### Crystals of space group P-31m: formation energy, volume per atom and density

The following data cover 16 crystals of space group P-31m. Their formation energy, volume per atom and density were calculated with MACE-MPA-0, using MACE. Unlike the other values, the mean atomic mass is fixed by the formula and was not calculated. It should be borne in mind that calculations such as these do not establish whether the crystals can be made. Several exist only on paper.

```
crystal         formation energy (eV/atom)  mean atomic mass (u)  volume per atom (Å³)  density (g/cm³)
SrCaSb4O12                          -2.098                  44.8                  14.5              5.1
BaSb2O6                             -2.092                  53.0                  16.4              5.4
AlGaCu2O4                           -1.827                  36.0                  10.9              5.5
CdAs2O6                             -1.418                  39.8                  11.7              5.7
ScGa2In3Cu6O12                      -1.510                  45.9                  13.2              5.8
CaPbSb4O12                          -1.852                  51.5                  14.6              5.9
AlGaIn2O4                           -1.857                  48.8                  12.9              6.3
PbSb2O6                             -1.614                  60.7                  15.3              6.6
Cr2C                                -0.125                  38.7                   9.7              6.6
AlIn5Ag6O12                         -1.317                  60.0                  14.7              6.8
HgAs2O6                             -1.184                  49.6                  12.1              6.8
Zr10SiSb6As                         -0.831                  97.0                  21.2              7.6
LiAlPb2O6                           -1.505                  54.4                  11.9              7.6
Nb6CN2                              -0.751                  66.4                  13.9              8.0
Fe7Ni2                               0.068                  56.5                  11.7              8.0
HfW5N6                              -0.395                  98.5                  10.3             15.9
```

Where the formation energy is higher, the density is generally higher too. One departure from the tendency involves Cr2C and LiAlPb2O6. Although Cr2C has the higher formation energy of the two, at -0.125 eV/atom against -1.505 eV/atom, its density of 6.6 g/cm³ is lower than the 7.6 g/cm³ of LiAlPb2O6.

The formation energy ranges from -2.098 eV/atom for SrCaSb4O12 to 0.068 eV/atom for Fe7Ni2. Averaged over the 11 crystals that contain oxygen, the formation energy is -1.661 eV/atom. For the others the mean is -0.407 eV/atom.